Listed here are 13 crystals that contain nickel with their density of states near the Fermi level and formation energy. The values come from calculations with PW91, run in VASP.

```
crystal            DOS within 0.2 eV of the Fermi level (states/eV per atom)  formation energy (eV/atom)
CoNi2Si6 (I4/mmm)                                                       0.17                       −0.40
BeNiCu2 (P4/mmm)                                                        0.28                       −0.10
NiSi (Pnma)                                                             0.29                       −0.49
ZrNi3 (P6_3/mmc)                                                        0.29                       −0.49
NiSi2 (fluorite)                                                        0.30                       −0.32
NiCu2Hg (P4/mmm)                                                        0.33                        0.12
NiGe (Pnma)                                                             0.33                       −0.31
NiP (Cmcm)                                                              0.48                       −0.20
InNiSi (I4mm)                                                           0.54                        0.04
Ni3Sn (Fm-3m)                                                           0.71                       −0.14
Mn6NiIr (P-6m2)                                                         0.81                       −0.13
NiMo (R-3m)                                                             1.28                        0.18
NiPd (R-3m)                                                             1.67                        0.06
```

Crystals with a higher density of states near the Fermi level tend to have a higher formation energy as well. NiGe runs against this tendency: its density of states near the Fermi level of 0.33 states/eV per atom is higher than that of BeNiCu2 (0.28 states/eV per atom), yet its formation energy, −0.31 eV/atom, is lower than the −0.10 eV/atom of BeNiCu2. Also at odds with the tendency is Mn6NiIr relative to NiCu2Hg. Its density of states near the Fermi level (0.81 states/eV per atom) is higher than that of NiCu2Hg (0.33 states/eV per atom), and still its formation energy (−0.13 eV/atom) is lower than the value for NiCu2Hg (0.12 eV/atom).